We use VASP with revTPSS to calculate the band gaps of 9 crystals that contain chlorine. The table shows the results. The calculations use crystal structures that we relax beforehand with PBEsol. The formula of each crystal fixes its mean atomic mass, so this column is not a result of the calculations.

| crystal | band gap (eV) | mean atomic mass (u) |
|---|---|---|
| Ni2NCl (P-4m2) | 0.000 | 41.71 |
| BaHCl (P4/nmm) | 3.483 | 57.93 |
| Rb2PdCl4 (P4/mmm) | 1.891 | 59.88 |
| Ag4BN2Cl (P4/mmm) | 0.201 | 63.22 |
| MgAg6Cl8 (Fm-3m) | 1.212 | 63.67 |
| GeSnPCl (R3m) | 0.000 | 64.44 |
| Ba2PCl (R-3m) | 1.113 | 85.27 |
| SnPbPCl (R3m) | 0.000 | 98.08 |
| CsSnI2Cl (Pmmm) | 1.658 | 108.17 |

For this set of crystals, knowing the band gap tells us little about the mean atomic mass.